A table of surface energy, ionisation energy and mean nearest-neighbour distance for films that contain oxygen

Using the unnamed code with LDA, we calculated the surface energy, ionisation energy and mean nearest-neighbour distance of 9 films that contain oxygen. The results are tabulated here.

```
crystal         crystal structure    film  surface energy (J/m²)  ionisation energy (eV)  mean nearest-neighbour distance (Å)
MnO2(100)                    Pnma   4.5 Å                    1.2                    6.53                                1.783
SrLaCuO4(100)                I4mm   3.8 Å                    1.1                    4.62                                2.066
GaCuO2(10-10)            P6_3/mmc   7.6 Å                    1.0                    5.29                                1.840
YBiTeO2(100)                 I4mm   3.9 Å                    0.8                    4.67                                2.288
NaNbO3(11-20)                 R3c  10.8 Å                    1.2                    6.86                                1.950
CdO(10-10)               wurtzite   9.3 Å                    1.0                    5.93                                2.097
Ga2O3(001)                   C2/m   5.6 Å                    1.1                    7.07                                1.812
BaBiClO2(100)                Cmcm   8.7 Å                    1.1                    4.92                                2.395
Sr2ZrTiO6(100)               I4/m  11.1 Å                    1.3                    6.48                                2.026
```

Across the set, ionisation energy spans 4.62 eV (SrLaCuO4(100)) to 7.07 eV (Ga2O3(001)). Where the ionisation energy is higher, the mean nearest-neighbour distance is usually smaller. Compared with SrLaCuO4(100), BaBiClO2(100) has a higher ionisation energy (4.92 eV versus 4.62 eV) and yet a larger mean nearest-neighbour distance (2.395 Å versus 2.066 Å). Sr2ZrTiO6(100) and GaCuO2(10-10) also deviate from this trend. Although Sr2ZrTiO6(100) has the higher ionisation energy (6.48 eV against 5.29 eV for GaCuO2(10-10)), its mean nearest-neighbour distance is larger, at 2.026 Å compared with 1.840 Å.